The following 11 crystals of space group P4/mmm that contain palladium were calculated with EAM, using LAMMPS 22 Jul 2025. For each crystal the table shows the transverse speed of sound, maximum zone-centre phonon frequency without LO shift and elastic constant C11.

| crystal | transverse speed of sound (km/s) | max. phonon at Γ, no LO shift (cm⁻¹) | C11 (GPa) |
|---|---|---|---|
| PdPt | 1.9 | 194.3 | 366 |
| Co2PdPt | 2.2 | 253.3 | 318 |
| Fe9CoPd2 | 2.8 | 307.6 | 307 |
| Fe3Pd2Pt | 2.2 | 241.5 | 284 |
| FePd3 | 2.2 | 238.7 | 281 |
| Fe7Pd6Pt | 2.3 | 242.4 | 275 |
| Ni2PdPt | 2.0 | 252.5 | 268 |
| Ni3Pd | 2.5 | 289.0 | 259 |
| AuPd | 1.5 | 166.8 | 241 |
| FeCoPd2 | 2.4 | 251.5 | 236 |
| NiPd | 2.2 | 253.9 | 227 |

The elastic constant C11 and the maximum zone-centre phonon frequency without LO shift do not appear to be related in any clear way for these crystals.